In the table, 10 crystals that contain platinum are given with their product of resistivity and mean free path and density, which were obtained from PBEsol calculations in the unnamed plane-wave code.

```
crystal            resistivity × mean free path (×10⁻¹⁶ Ω m²)  density (g/cm³)
Al2NiPt (P4/mmm)                                        8.276             9.81
GaAgPtRu (F-43m)                                        7.954            13.41
Al2CuPt3 (P4/mmm)                                      10.495            14.01
PtWGe2 (Heusler)                                       15.161            14.60
PtRu5 (P-6m2)                                           5.540            14.23
ScPt (CsCl type)                                        7.154            11.51
SrGa3Pt (I4mm)                                         12.245             8.12
Pt3Ir (P-6m2)                                           4.886            21.69
Ti2AlPt (I4/mmm)                                        6.984             8.68
MgTaPt2 (P4/mmm)                                       11.791            15.79
```

Among the listed crystals, the product of resistivity and mean free path is largest for PtWGe2, at 15.161 ×10⁻¹⁶ Ω m², and smallest for Pt3Ir, at 4.886 ×10⁻¹⁶ Ω m². When the density and the product of resistivity and mean free path are compared across the table, no consistent relation is found. For Al2CuPt3 and PtRu5, almost equal values of density are found, 14.01 g/cm³ and 14.23 g/cm³, while the product of resistivity and mean free path differs clearly: 10.495 ×10⁻¹⁶ Ω m² against 5.540 ×10⁻¹⁶ Ω m².